Here we have 6 films that contain tungsten, and for each of them the surface energy, net spin moment per atom and density of states near the Fermi level as calculated with PBEsol. The calculations were run in Quantum ESPRESSO.

| crystal | crystal structure | film | surface energy (J/m²) | net moment per atom (μB) | DOS within 0.2 eV of the Fermi level (states/eV per atom) |
|---|---|---|---|---|---|
| MnW(010) | Cmmm | 8.6 Å | 3.174 | 0.700 | 1.00 |
| HfFe2W(110) | P4/mmm | 6.4 Å | 2.387 | 0.102 | 0.76 |
| FeW3(110) | Fm-3m | 8.7 Å | 3.241 | 0.428 | 1.02 |
| Mn2AlW(110) | Heusler | 4.1 Å | 2.802 | 0.737 | 0.97 |
| AlCoCuW(110) | P4mm | 5.9 Å | 2.611 | 0.212 | 1.03 |
| FeCo2WP2(100) | Pmn2_1 | 5.4 Å | 2.567 | 0.139 | 0.94 |

On the whole, crystals with a larger net spin moment per atom also have a higher surface energy, though the pattern is not without exceptions. The tendency does not always hold. For Mn2AlW(110) the net spin moment per atom is 0.737 μB, for FeW3(110) it is 0.428 μB. The surface energy of Mn2AlW(110) is 2.802 J/m², which is lower than the 3.241 J/m² of FeW3(110). Averaged over the 3 crystals that contain iron, the net spin moment per atom comes to 0.223 μB. For the remaining crystals the mean is 0.550 μB.